Films with (100) faces and their electron affinity, band gap and ionisation energy

This section treats 9 films with (100) faces. The table gives their electron affinity, band gap and ionisation energy, each computed with r2SCAN in the unnamed plane-wave code. The geometries rest on PBEsol, with which we relax each crystal before the calculations reported here.

```
crystal            crystal structure                     film  electron affinity (eV)  band gap (eV)  ionisation energy (eV)
Mg9Zn4Sn2O15(100)                  –  13 Å, Sn at the surface                   4.257          0.943                   5.200
Ga3In2As5(100)                 I-4m2                    8.2 Å                   3.917          1.173                   5.089
TiVO4(100)                   P-42_1m                    9.1 Å                   5.448          0.324                   5.772
MgZn4O5(100)                     I-4                    3.6 Å                   4.738          1.821                   6.559
HfPtGe2(100)                  Pmn2_1                    3.8 Å                   4.119          0.172                   4.291
Zn5Te2S3(100)                     C2                   13.4 Å                   4.041          1.626                   5.667
HfTiO4(100)                     C2/m                   12.1 Å                   3.604          3.943                   7.547
PtSnTe4(100)                    C2/m                    5.5 Å                   4.939          0.228                   5.167
Si2GeC(100)                   Pmn2_1                    6.8 Å                   4.571          0.481                   5.052
```

Among these crystals, HfTiO4(100) has the largest band gap, 3.943 eV, and HfPtGe2(100) the smallest, 0.172 eV. As a rule, though not without exception, the crystals with the higher ionisation energy also show the larger band gap. One exception concerns TiVO4(100) and Ga3In2As5(100): TiVO4(100) has the higher ionisation energy, 5.772 eV compared with 5.089 eV, but its band gap, 0.324 eV, is smaller than the 1.173 eV of Ga3In2As5(100).